Crystals that contain silicon compared by elastic constant C33 and bulk modulus

This table holds 11 crystals that contain silicon. Each row gives the elastic constant C33 and bulk modulus, calculated with PET-OMat-S in UPET 0.3.1.

| crystal | C33 (GPa) | bulk modulus (GPa) |
|---|---|---|
| Si3GePb2 (P-6m2) | 91.18 | 47 |
| Si3Ge (P-4m2) | 136.90 | 80 |
| V2NiMoSi2 (R3m) | 288.89 | 160 |
| Si12Sn3C (P3m1) | 167.55 | 78 |
| CoNi4Si10 (I4/m) | 184.58 | 144 |
| AlFe2Si (Heusler) | 329.74 | 206 |
| Si7Ge (P-4m2) | 142.14 | 84 |
| LaCoCuSi2 (I-4m2) | 155.52 | 111 |
| Hf2CoNiSi2 (R3m) | 241.90 | 152 |
| TiNiSi4 (R-3m) | 235.86 | 121 |
| WSiGe (I4mm) | 410.17 | 189 |

The elastic constant C33 and the bulk modulus tend to rise together. A higher elastic constant C33 usually goes with a higher bulk modulus. An exception is Si12Sn3C against Si7Ge. Its elastic constant C33 is higher (167.55 GPa against 142.14 GPa), yet its bulk modulus is lower (78 GPa against 84 GPa). At the top of the elastic constant C33 scale stands WSiGe, with 410.17 GPa. At the bottom stands Si3GePb2, with 91.18 GPa.